# Calculated volume per atom, density of states near the Fermi level, elastic constant C11 and Young's modulus for crystals that contain indium

Calculations with LDA in CP2K gave the volume per atom, density of states near the Fermi level, elastic constant C11 and Young's modulus of 18 crystals that contain indium shown in the table.

| crystal | volume per atom (Å³) | DOS within 0.2 eV of the Fermi level (states/eV per atom) | C11 (GPa) | Young's modulus (GPa) |
|---|---|---|---|---|
| InTlTe3 (R3m) | 29.770 | 0.5 | 74.0 | 30.7 |
| Ga3InTe4 (P3m1) | 30.521 | 0.0 | 73.2 | 40.3 |
| InS (rock salt) | 21.241 | 0.5 | 96.5 | 48.1 |
| InSb (rock salt) | 26.977 | 0.6 | 130.0 | 50.0 |
| GaInSe3 (R32) | 22.953 | 0.1 | 113.0 | 53.9 |
| In2GeTe3S (R3m) | 26.357 | 0.2 | 94.3 | 57.1 |
| In2Se3 (R-3m) | 24.030 | 0.1 | 108.4 | 57.8 |
| GaIn2Bi2P (I-4m2) | 30.384 | 0.1 | 83.2 | 59.2 |
| In3AsPN (P3m1) | 22.288 | 0.1 | 114.2 | 76.4 |
| GaIn2BiP2 (P3m1) | 26.610 | 0.0 | 108.0 | 77.4 |
| InBSb2 (P-4m2) | 24.825 | 0.1 | 104.5 | 82.5 |
| InBAsP (P3m1) | 18.713 | 0.1 | 138.3 | 122.9 |
| InNi (CsCl type) | 14.528 | 0.4 | 185.7 | 124.8 |
| InBP2 (P-4m2) | 17.247 | 0.1 | 165.7 | 129.7 |
| Sc3InB (Pm-3m) | 19.222 | 1.0 | 167.6 | 140.1 |
| InC (rock salt) | 13.274 | 0.5 | 263.1 | 178.7 |
| In3BN4 (P-43m) | 12.225 | 0.0 | 258.9 | 217.7 |
| Cr3InN (Pm-3m) | 11.332 | 1.1 | 492.5 | 340.6 |

The highest elastic constant C11 in the table is that of Cr3InN (492.5 GPa), the lowest that of Ga3InTe4 (73.2 GPa). Crystals with a higher elastic constant C11 tend to have a smaller volume per atom. InSb departs from the tendency relative to InS: elastic constant C11 130.0 GPa against 96.5 GPa, volume per atom 26.977 Å³ against 21.241 Å³. Its volume per atom is thus larger although its elastic constant C11 is higher. Mean elastic constant C11: 288.5 GPa for the 3 crystals that contain nitrogen, 127.0 GPa for the rest.